Calculations with MACE-MPA-0 in MACE supply the density, minimum optical phonon frequency and maximum zone-centre phonon frequency without LO shift of 14 crystals that contain carbon, and the table collects the results.

| crystal | structure | density (g/cm³) | min. optical phonon at Γ (cm⁻¹) | max. phonon at Γ, no LO shift (cm⁻¹) |
|---|---|---|---|---|
| TaCrC2 | P-6m2 | 9.194 | 150 | 676.52 |
| Nb2PC | P6_3/mmc | 6.922 | 102 | 529.91 |
| NbMoSiC | Pmm2 | 7.131 | 96 | 360.17 |
| Zr3CN2 | P-3m1 | 6.954 | 89 | 547.80 |
| Ti3GeC2 | P6_3/mmc | 5.387 | 77 | 672.76 |
| Si3C13 | P3m1 | 3.352 | 62 | 1178.95 |
| ZrZnAgC2 | I-4m2 | 4.981 | 57 | 475.71 |
| ZrSi4C5 | R3m | 3.743 | 51 | 811.98 |
| HfTa3C2O2 | P3m1 | 13.946 | 42 | 425.12 |
| Si3Ge2PbC2 | Cm | 5.298 | 41 | 661.92 |
| LaScB4C4 | P4/m | 4.443 | -83 | 1365.00 |
| Cr3Mo3CN5 | P3m1 | 7.593 | -121 | 560.19 |
| SrAg4CS | P-6m2 | 6.192 | -141 | 384.91 |
| CrW2CN2 | Imm2 | 13.206 | -214 | 601.57 |

Comparing the maximum zone-centre phonon frequency without LO shift with the minimum optical phonon frequency across the table, we find no consistent pattern connecting them. Of all the crystals in the table, TaCrC2 has the highest minimum optical phonon frequency, at 150 cm⁻¹, whereas CrW2CN2 has the lowest minimum optical phonon frequency, at -214 cm⁻¹. In reading the phonon frequencies below, keep in mind that a negative value is the usual way of writing an imaginary one, which means that the structure cannot be stable in this form.